**Results for crystals of the CsCl type: lattice parameter a and density of states near the Fermi level**

Using PBE in CP2K, we obtain the lattice parameter a and density of states near the Fermi level of 20 crystals of the CsCl type. The table below lists the results.

```
crystal	a (Å)	DOS within 0.2 eV of the Fermi level (states/eV per atom)
TiMo	3.17	1.759
TiPd	3.18	1.585
TaRu	3.17	1.527
NiRu	2.92	1.203
TiAl	3.19	1.177
MoSi	3.05	1.147
WSi	3.05	1.104
SrLi	4.24	0.999
MgTa	3.35	0.972
AgRe	3.16	0.971
HfPd	3.33	0.907
MgTi	3.38	0.879
BaCd	4.31	0.728
ScPd	3.31	0.685
MgRh	3.13	0.650
LiCu	2.96	0.303
LiAg	3.18	0.289
MgAg	3.35	0.274
InS	3.49	0.257
LiAu	3.11	0.245
```

The density of states near the Fermi level is highest for TiMo, at 1.759 states/eV per atom, and lowest for LiAu, at 0.245 states/eV per atom. The table shows no clear relation between the lattice parameter a and the density of states near the Fermi level. For the crystals that contain titanium, 4 in number, the mean density of states near the Fermi level is 1.350 states/eV per atom, while the remaining crystals average 0.766 states/eV per atom. The density of states near the Fermi level decreases steadily along LiCu 0.303 states/eV per atom, LiAg 0.289 states/eV per atom, LiAu 0.245 states/eV per atom, where one element moves down its group of the periodic table.